# Lattice parameter b and minimum optical phonon frequency of crystals of space group C222 that contain tin

Each row gives the calculated lattice parameter b and minimum optical phonon frequency of one of 12 crystals of space group C222 that contain tin (MACE-MPA-0, MACE 0.3.16).

```json
[
  {"crystal": "AuPdSn4Sb4", "b (Å)": 12.15, "min. optical phonon at Γ (cm⁻¹)": 19.5},
  {"crystal": "CuAgSn8", "b (Å)": 12.01, "min. optical phonon at Γ (cm⁻¹)": 15.5},
  {"crystal": "CuAuSn8", "b (Å)": 11.96, "min. optical phonon at Γ (cm⁻¹)": 19.4},
  {"crystal": "CuPdSn8", "b (Å)": 11.89, "min. optical phonon at Γ (cm⁻¹)": 29.0},
  {"crystal": "AgPdSn8", "b (Å)": 11.87, "min. optical phonon at Γ (cm⁻¹)": 21.8},
  {"crystal": "AuPdSn8", "b (Å)": 11.84, "min. optical phonon at Γ (cm⁻¹)": 27.6},
  {"crystal": "NiAuSn8", "b (Å)": 11.71, "min. optical phonon at Γ (cm⁻¹)": 34.1},
  {"crystal": "NiPdSn8", "b (Å)": 11.71, "min. optical phonon at Γ (cm⁻¹)": 41.4},
  {"crystal": "CoAgSn8", "b (Å)": 11.58, "min. optical phonon at Γ (cm⁻¹)": 36.6},
  {"crystal": "Hf2SnO6", "b (Å)": 10.56, "min. optical phonon at Γ (cm⁻¹)": -42.5},
  {"crystal": "Ti2SnO6", "b (Å)": 10.31, "min. optical phonon at Γ (cm⁻¹)": -58.2},
  {"crystal": "Ge2SnO6", "b (Å)": 9.84, "min. optical phonon at Γ (cm⁻¹)": -99.2}
]
```

In this table, minimum optical phonon frequency and lattice parameter b show no clear relation. NiPdSn8 has the highest minimum optical phonon frequency in the table, 41.4 cm⁻¹, and Ge2SnO6 the lowest, -99.2 cm⁻¹.

For CuPdSn8 29.0 cm⁻¹, AgPdSn8 21.8 cm⁻¹, AuPdSn8 27.6 cm⁻¹, where only one element changes down its group, the minimum optical phonon frequency follows no single direction. The 3 crystals that contain oxygen average -66.6 cm⁻¹ in minimum optical phonon frequency, the others 27.2 cm⁻¹.

Imaginary phonon frequencies appear in the table with a negative sign. Where they occur, the structure is not stable in this form.